For 14 crystals of two elements, I computed the maximum zone-centre phonon frequency without LO shift and volume per atom with the chgnet package at the CHGNet 0.3.0+D3(BJ) level, and the results are collected in the following table.

```
crystal	structure	max. phonon at Γ, no LO shift (cm⁻¹)	volume per atom (Å³)
SnS2	CdI2 type	270.6	22.5
ZrSe2	CdI2 type	192.1	25.1
InS	P-6m2	231.9	26.1
K3P	P6_3/mmc	156.2	34.1
CrF2	P2_1/c	376.1	13.0
GaS	P-6m2	297.8	20.7
HgS	wurtzite	268.5	26.1
ScF3	ReO3 type	370.1	16.6
TiS3	P2_1/m	595.2	17.7
HfO2	P4_2/nmc	635.6	11.1
GaSe	P-6m2	202.2	23.8
Nb2O5	P2_1/m	916.1	12.5
ZrS2	CdI2 type	313.3	22.8
InF3	ReO3 type	475.6	18.1
```

As a tendency, the volume per atom and the maximum zone-centre phonon frequency without LO shift run in opposite directions: the crystals whose volume per atom is larger mostly have a maximum zone-centre phonon frequency without LO shift that is lower. Compared with GaSe, HgS has a larger volume per atom, 26.1 Å³ against 23.8 Å³. Its maximum zone-centre phonon frequency without LO shift, however, is higher: 268.5 cm⁻¹ for HgS and 202.2 cm⁻¹ for GaSe. Of the crystals in the table, K3P has the largest volume per atom (34.1 Å³) and HfO2 the smallest (11.1 Å³).